Results for point defects in crystals that contain cadmium: maximum shift of a host atom and gap between filled and empty levels

Using the unnamed code with PBEsol, we computed maximum shift of a host atom and gap between filled and empty levels for 16 point defects in crystals that contain cadmium. The values follow.

```json
[
  {"crystal": "ZnBe2Cd3Te6", "crystal structure": "P1", "defect": "Te vacancy (site 4 of 6), cell of 35 atoms", "max. shift of a host atom (Å)": 1.34, "gap between filled and empty levels (eV)": 1.53},
  {"crystal": "Ga2CdTe4", "crystal structure": "I-4", "defect": "Te vacancy, cell of 34 atoms", "max. shift of a host atom (Å)": 0.81, "gap between filled and empty levels (eV)": 0.85},
  {"crystal": "CdSe", "crystal structure": "Cmc2_1", "defect": "Se vacancy, −0.8% biaxial strain in the (11-20) plane, cell of 31 atoms", "max. shift of a host atom (Å)": 0.74, "gap between filled and empty levels (eV)": 1.29},
  {"crystal": "Cd2TeSe", "crystal structure": "C222", "defect": "Te vacancy, −3.6% biaxial strain in the (110) plane, cell of 31 atoms", "max. shift of a host atom (Å)": 0.63, "gap between filled and empty levels (eV)": 1.02},
  {"crystal": "Zn2CdS3", "crystal structure": "I-4m2", "defect": "O interstitial, cell of 31 atoms", "max. shift of a host atom (Å)": 0.58, "gap between filled and empty levels (eV)": 1.43},
  {"crystal": "Zn2CdSe3", "crystal structure": "P6_3mc", "defect": "Zn vacancy (site 1 of 2), cell of 47 atoms", "max. shift of a host atom (Å)": 0.34, "gap between filled and empty levels (eV)": 0.00},
  {"crystal": "CaCdBi4O12", "crystal structure": "Pm", "defect": "O vacancy (site 2 of 8), cell of 35 atoms", "max. shift of a host atom (Å)": 0.33, "gap between filled and empty levels (eV)": 0.38},
  {"crystal": "CdHgS2", "crystal structure": "R3m", "defect": "F interstitial, cell of 29 atoms", "max. shift of a host atom (Å)": 0.19, "gap between filled and empty levels (eV)": 0.00},
  {"crystal": "Zn2Cd2SeS3", "crystal structure": "P3m1", "defect": "Cd-on-Zn antisite (site 3 of 4), cell of 48 atoms", "max. shift of a host atom (Å)": 0.16, "gap between filled and empty levels (eV)": 0.79},
  {"crystal": "CdPbAs2", "crystal structure": "I-42d", "defect": "As-on-Cd antisite, cell of 32 atoms", "max. shift of a host atom (Å)": 0.15, "gap between filled and empty levels (eV)": 0.00},
  {"crystal": "ZnCd5Se3S3", "crystal structure": "P3m1", "defect": "Li interstitial, cell of 49 atoms", "max. shift of a host atom (Å)": 0.13, "gap between filled and empty levels (eV)": 0.00},
  {"crystal": "Cd6SeS5", "crystal structure": "P3m1", "defect": "Se-on-S antisite (site 5 of 5), cell of 36 atoms", "max. shift of a host atom (Å)": 0.11, "gap between filled and empty levels (eV)": 0.73},
  {"crystal": "Ga4CdBi4S", "crystal structure": "Cm", "defect": "Li interstitial, cell of 31 atoms", "max. shift of a host atom (Å)": 0.09, "gap between filled and empty levels (eV)": 0.00},
  {"crystal": "CdPtF6", "crystal structure": "R-3", "defect": "Cd vacancy, cell of 31 atoms", "max. shift of a host atom (Å)": 0.08, "gap between filled and empty levels (eV)": 0.00},
  {"crystal": "Cd2SeS", "crystal structure": "P4/mmm", "defect": "Se vacancy, cell of 31 atoms", "max. shift of a host atom (Å)": 0.08, "gap between filled and empty levels (eV)": 0.00},
  {"crystal": "Cd2SnS3", "crystal structure": "P-3m1", "defect": "Cd-on-Sn antisite, cell of 24 atoms", "max. shift of a host atom (Å)": 0.08, "gap between filled and empty levels (eV)": 0.00}
]
```

Mean maximum shift of a host atom: 0.93 Å for the 3 crystals that contain tellurium, 0.24 Å for the others. Crystals whose gap between filled and empty levels is larger tend to have a larger maximum shift of a host atom as well. One case against the tendency is the Se-on-S antisite in Cd6SeS5 versus the Zn vacancy in Zn2CdSe3: gap between filled and empty levels 0.73 eV against 0.00 eV, but maximum shift of a host atom 0.11 Å against 0.34 Å, so the maximum shift of a host atom of the Se-on-S antisite in Cd6SeS5 is smaller.